### Crystals of space group C222_1: band gap and formation energy

In this example, 7 crystals of space group C222_1 are compared. Their band gap and formation energy were calculated with r2SCAN, using the unnamed plane-wave code.

| crystal | band gap (eV) | formation energy (eV/atom) |
|---|---|---|
| BaSrSi4 | 0.0 | −0.429 |
| Ga2InN3 | 1.1 | −0.425 |
| AlGa2AsP2 | 1.8 | −0.563 |
| AlGaInP3 | 1.9 | −0.529 |
| SnSiO4 | 3.7 | −2.211 |
| SiO2 | 6.3 | −3.013 |
| SiCO4 | 7.4 | −1.951 |

Of all crystals in the table, SiCO4 has the largest band gap, 7.4 eV, while BaSrSi4 has the smallest band gap, 0.0 eV. As a rule, crystals with a higher formation energy are seen to have a smaller band gap, although there are exceptions. An exception to this tendency is formed by Ga2InN3 and BaSrSi4. The formation energy of Ga2InN3 is higher (−0.425 eV/atom against −0.429 eV/atom), yet its band gap (1.1 eV) is larger than that of BaSrSi4 (0.0 eV). The table can be split into the 3 crystals that contain oxygen and the rest. The mean band gap is 5.8 eV for the first group and 1.2 eV for the second.